## Computed lattice parameter a, density and formation energy, crystals of space group P6_3mc that contain selenium

The table lists the lattice parameter a, density and formation energy of 7 crystals of space group P6_3mc that contain selenium, calculated with PET-OMAD-S in UPET 0.3.1. Unlike the other columns, the mean atomic mass is fixed by the formula alone.

\begin{tabular}{lrrrr}
\hline
crystal & mean atomic mass (u) & a (Å) & density (g/cm³) & formation energy (eV/atom) \\
\hline
Zn2SeS & 60.4 & 3.880 & 4.8 & -0.738 \\
MgZnSe2 & 61.9 & 4.082 & 4.2 & -0.925 \\
Zn3Se2S & 64.4 & 3.909 & 5.0 & -0.712 \\
MgCdSe2 & 73.7 & 4.255 & 4.5 & -0.886 \\
Cd2SeS & 84.0 & 4.207 & 5.3 & -0.592 \\
MgHgSe2 & 95.7 & 4.279 & 5.8 & -0.696 \\
MgPbSe2 & 97.4 & 4.264 & 5.1 & -0.716 \\
\hline
\end{tabular}

The extremes of lattice parameter a are 4.279 Å for MgHgSe2 and 3.880 Å for Zn2SeS. Crystals with a larger lattice parameter a mostly have a higher mean atomic mass as well. MgZnSe2 departs from the tendency relative to Zn3Se2S: a larger lattice parameter a (4.082 Å against 3.909 Å) with a lower mean atomic mass (61.9 u against 64.4 u).